Computed elastic constant C33, elastic constant C11, elastic constant C13 and mean nearest-neighbour distance across crystals of space group P3m1

Calculated with PET-OMAD-S in UPET, the elastic constant C33, elastic constant C11, elastic constant C13 and mean nearest-neighbour distance of 8 crystals of space group P3m1 are collected in the table below.

| crystal | C33 (GPa) | C11 (GPa) | C13 (GPa) | mean nearest-neighbour distance (Å) |
|---|---|---|---|---|
| Hf2NbC2N | 432 | 465.42 | 161.67 | 2.239 |
| Zr2Si4Ge3C3 | 143 | 143.62 | 97.40 | 2.127 |
| Al6Sb2P3N | 156 | 64.38 | 49.19 | 2.315 |
| GaB2SbAs2 | 206 | 165.58 | 44.19 | 2.195 |
| Si3GeSn2 | 121 | 91.63 | 40.63 | 2.484 |
| AgAuI2 | 52 | 48.22 | 33.60 | 2.771 |
| GaIn2SbN2 | 90 | 135.24 | 30.07 | 2.191 |
| Ge4SnPb | 91 | 79.98 | 28.76 | 2.569 |

AgAuI2 has the largest mean nearest-neighbour distance, 2.771 Å, while Zr2Si4Ge3C3 has the smallest, 2.127 Å. Where the mean nearest-neighbour distance is larger, the elastic constant C11 is usually lower. Compare Hf2NbC2N with Zr2Si4Ge3C3: the mean nearest-neighbour distance is 2.239 Å against 2.127 Å, while the elastic constant C11 is 465.42 GPa against 143.62 GPa, so Hf2NbC2N has the higher elastic constant C11 despite the larger mean nearest-neighbour distance.